# Computed band gaps for crystals that contain arsenic

The 9 crystals that contain arsenic in the table were treated with revPBE+D3(BJ) in VASP 6.6.1, and their band gaps are given as calculated. Structural relaxation preceded these calculations and used PBEsol. The mean atomic mass requires no calculation, since the formula alone fixes it.

| crystal | structure | band gap (eV) | mean atomic mass (u) |
|---|---|---|---|
| SrAu2As2 | P4/nmm | 0.00 | 126.28 |
| AlGa5As6 | P31m | 0.66 | 68.76 |
| Al3Ga2InAs6 | Cm | 0.75 | 65.40 |
| AlGa2As3 | Pm | 0.99 | 65.20 |
| Al2Ga4As5N | Pm | 0.00 | 60.12 |
| LiAsSe2 | Cc | 0.51 | 59.95 |
| AlGa2As2N | Pm | 0.00 | 55.05 |
| Al5GaAs6 | P31m | 1.40 | 54.51 |
| Al4SbAsP2 | R3m | 0.36 | 45.82 |

Between the band gap and the mean atomic mass of these crystals there is no clear connection.